### Calculated formation energy, Young's modulus and bulk modulus for crystals that contain germanium

Here are 16 crystals that contain germanium. The formation energy, Young's modulus and bulk modulus in each row come from PET-OMat-S calculations run in UPET.

| crystal | structure | formation energy (eV/atom) | Young's modulus (GPa) | bulk modulus (GPa) |
|---|---|---|---|---|
| Si3Ge2Sn2PbC4 | P1 | 0.62 | 98 | 88.20 |
| GeSn2C | I2_12_12_1 | 0.57 | 99 | 70.38 |
| CdAuGe8 | Cmmm | 0.16 | 38 | 56.94 |
| Si5Ge4Sn3 | P31m | 0.12 | 95 | 58.27 |
| NiIrRuGe | P4mm | 0.03 | 173 | 226.51 |
| Co4SiGe3 | Im-3m | -0.09 | 70 | 159.10 |
| Mn2RuGe | Ama2 | -0.14 | 243 | 181.64 |
| Li4Al2Ga4GeSn | Cm | -0.19 | 49 | 44.17 |
| W2Si3Ge | P2/m | -0.21 | 355 | 201.32 |
| VFeGe | P-62m | -0.22 | 202 | 157.47 |
| Ge4SnSe3S2 | R-3m | -0.24 | 78 | 54.20 |
| Co2PdIrGe4 | Pm | -0.27 | 147 | 143.52 |
| YRe2GeC | Cmcm | -0.30 | 171 | 190.13 |
| Co3MoSi3Ge | R3 | -0.34 | 207 | 171.27 |
| BaSrGe | half-Heusler | -0.48 | 26 | 22.95 |
| Ni3Pt5Si3Ge | Pm | -0.50 | 90 | 168.65 |

Between the formation energy and the bulk modulus there is no clear pattern here. Split the table: 3 crystals contain carbon. Their mean formation energy is 0.30 eV/atom, against -0.18 eV/atom for the rest.